Density and minimum direct gap of crystals that contain bismuth

We calculated density and minimum direct gap for 16 crystals that contain bismuth with r2SCAN, using the unnamed code. The table gives the results. Unlike the other columns, the mean atomic mass comes from the formula alone.

| crystal | structure | density (g/cm³) | mean atomic mass (u) | minimum direct gap (eV) |
|---|---|---|---|---|
| Rb3K3Bi2 | P-6m2 | 3.375 | 99.0 | 0.352 |
| Sr3BiP | P-6m2 | 3.873 | 100.6 | 0.494 |
| Bi4S3O3 | P2/m | 7.825 | 98.0 | 0.833 |
| Mg2BiSb3O12 | Cmm2 | 6.494 | 45.3 | 1.157 |
| Bi2S3 | R-3 | 5.801 | 102.8 | 1.347 |
| Sr3Bi2O8 | R-3m | 6.119 | 62.2 | 1.735 |
| LiBiO3 | R-3 | 7.050 | 52.8 | 1.949 |
| SrBi2O6 | P-31m | 6.925 | 66.8 | 2.015 |
| NaBiO2 | P2_1/m | 6.047 | 66.0 | 2.247 |
| KTi2BiO6 | P4/mmm | 6.176 | 44.0 | 2.629 |
| Bi2O3 | Fdd2 | 8.700 | 93.2 | 2.831 |
| Sc2AlBiO6 | R3 | 5.885 | 42.2 | 2.941 |
| LaGa2BiO6 | I-42m | 8.328 | 58.3 | 3.064 |
| BiBrO | Pnma | 7.521 | 101.6 | 3.307 |
| KZr2BiO6 | C2/m | 4.782 | 52.7 | 3.562 |
| SrBiClO2 | Cmcm | 6.030 | 72.8 | 3.989 |

The highest density is found for Bi2O3 and the lowest density for Rb3K3Bi2, at 8.700 g/cm³ and 3.375 g/cm³. The density varies without clear regard to the minimum direct gap. Averaged over the 13 crystals that contain oxygen, the density is 6.760 g/cm³. For the rest it is 4.350 g/cm³. Some of these crystals exist only on paper, and calculations of this kind cannot show which of them can be made.